MACE calculations at the MACE-MPA-0+D3(BJ) level supplied the transverse speed of sound and bulk modulus of the 15 crystals of four elements collected here.

| crystal | transverse speed of sound (km/s) | bulk modulus (GPa) |
|---|---|---|
| BaSrTeO (P4/mmm) | 2.4 | 41 |
| GaIn4SbAs4 (Imm2) | 2.0 | 56 |
| Ge2SnS5O (P1) | 2.0 | 30 |
| ZnCdSn2O6 (R3) | 2.5 | 143 |
| BaLi2Ta2O7 (I4/mmm) | 3.1 | 112 |
| K2LaAlTe4 (C2/m) | 1.9 | 31 |
| HfSi2SnO8 (Immm) | 4.4 | 236 |
| ZrHfSn2S8 (C2/m) | 2.3 | 53 |
| RbLiNb2O6 (R3) | 2.3 | 38 |
| Na2BiSbO4 (C2) | 2.1 | 48 |
| Cs2ZnS2O6 (R-3m) | 2.0 | 47 |
| Ba3Hf2TiO9 (P-3m1) | 3.7 | 166 |
| Ca6Si2SO (C2/m) | 3.2 | 52 |
| Ti2SnPbO6 (I4mm) | 2.3 | 49 |
| SiGe2SnO8 (Cmmm) | 4.7 | 225 |

No other crystal in the table reaches the bulk modulus of HfSi2SnO8, 236 GPa, and none falls below that of Ge2SnS5O, 30 GPa. As a rule, though not without exceptions, the bulk modulus is higher where the transverse speed of sound is higher. The rule does not hold for every pair. BaSrTeO has a higher transverse speed of sound than GaIn4SbAs4 (2.4 km/s against 2.0 km/s), yet a lower bulk modulus (41 GPa against 56 GPa). Those that contain silicon, 3 in all, reach a mean bulk modulus of 171 GPa, while the remaining crystals average 68 GPa.